Runs in CP2K with PBE+D3 gave the effective electron mass and band gap of the 6 crystals that contain barium listed in the table. Before these runs, the structures had been relaxed using PBE. Mean atomic mass was not a result of the runs. It was worked out from each formula. Calculated with PBE+D3, band gaps tend to fall below measured ones. Not all of these crystals have necessarily been made. Some exist only on paper, and the calculations did not decide the question.

```
crystal,structure,electron mass (mₑ),band gap (eV),mean atomic mass (u)
BaMgC2O6,R-3m,0.98,4.1,28.2
BaCa2F6,Immm,0.53,6.8,36.8
BaSnO3,R32,0.33,1.1,60.8
BaZnNF,P4/nmm,0.31,1.5,58.9
BaSeS,Cc,0.30,1.0,82.8
BaZnPF,P4/nmm,0.24,0.4,63.2
```

Of the crystals in the table, BaCa2F6 had the largest band gap (6.8 eV) and BaZnPF the smallest band gap (0.4 eV). Crystals with a higher mean atomic mass mostly had a smaller band gap. One case ran the other way: BaCa2F6, with the higher mean atomic mass (36.8 u against 28.2 u for BaMgC2O6), had a band gap of 6.8 eV, larger than the 4.1 eV of BaMgC2O6.